### Computed maximum zone-centre phonon frequency without LO shift, elastic constant C44, density and volume per atom for a set of crystals of space group P3m1 that contain platinum

Using LAMMPS with EAM, I calculated the maximum zone-centre phonon frequency without LO shift, elastic constant C44, density and volume per atom of 11 crystals of space group P3m1 that contain platinum, and these are the values.

```
crystal     max. phonon at Γ, no LO shift (cm⁻¹)  C44 (GPa)  density (g/cm³)  volume per atom (Å³)
Al6CoPt3                                     341      21.21              8.4                15.950
Al3NiCuPt                                    293      10.52              8.1                13.675
Al2CuPt2                                     326      13.87             10.9                15.481
Co3Cu4Pt                                     299      45.71             11.0                11.785
CoNiPt2                                      295      60.33             16.3                12.961
Co3NiPt                                      331      37.53             11.2                12.723
Fe3Ni2Pt                                     299      54.27             11.6                11.481
NiPdPt                                       240      52.72             14.7                13.568
Al6NiCuPt2                                   344      20.11              7.1                15.841
Fe3CoPt2                                     291      48.64             13.6                12.548
Al2NiCuPt                                    307      38.60              8.4                14.637
```

CoNiPt2 has the highest elastic constant C44 in the table (60.33 GPa), and Al3NiCuPt has the lowest elastic constant C44 (10.52 GPa). Most crystals with a higher density also have a higher elastic constant C44. Compared with Al6CoPt3, Al2CuPt2 has a higher density (10.9 g/cm³ against 8.4 g/cm³) and still an elastic constant C44 that is lower (13.87 GPa against 21.21 GPa). For Al2CuPt2 the density is 10.9 g/cm³ and the elastic constant C44 13.87 GPa. For Co3Cu4Pt the density is similar at 11.0 g/cm³, but the elastic constant C44 is clearly different at 45.71 GPa. The 5 crystals that contain aluminium have a mean elastic constant C44 of 20.86 GPa, the others one of 49.87 GPa.

Some of these crystals exist only on paper, and calculations like these do not tell whether all of them can be made.